Below are density of states near the Fermi level and work function for 11 films with (100) faces. Every value comes from vdW-DF-cx calculations done in SIESTA 5.4.2. The geometries used here come from an earlier relaxation with PBEsol.

\begin{tabular}{lrrrr}
\hline
crystal & crystal structure & film & DOS within 0.2 eV of the Fermi level (states/eV per atom) & work function (eV) \\
\hline
BiAs(100) & C2/m & 7.2 Å & 0.21 & 4.3 \\
WO2(100) & – & 10 Å, O at the surface & 0.38 & 5.8 \\
W2SeO3(100) & – & 10 Å, Se at the surface & 0.50 & 4.1 \\
HfTiSi2(100) & Pmn2\_1 & 5.5 Å & 0.52 & 3.8 \\
CaGa(100) & Cmcm & 7.9 Å & 0.57 & 2.3 \\
ZrNiGe2(100) & Pmn2\_1 & 5.9 Å & 0.57 & 4.0 \\
LaAl3Au(100) & I4mm & 6.5 Å & 0.59 & 3.7 \\
Ti4CN(100) & I-4m2 & 4.2 Å & 0.79 & 3.2 \\
TiTaSi4(100) & Amm2 & 3.5 Å & 0.96 & 4.5 \\
CoCu(100) & C2/m & 10.1 Å & 0.96 & 4.9 \\
Fe2TeSe(100) & Pmmn & 7.8 Å & 1.23 & 4.4 \\
\hline
\end{tabular}

For this set, density of states near the Fermi level shows no obvious dependence on work function. The largest work function in the table belongs to WO2(100) (5.8 eV), the smallest work function to CaGa(100) (2.3 eV).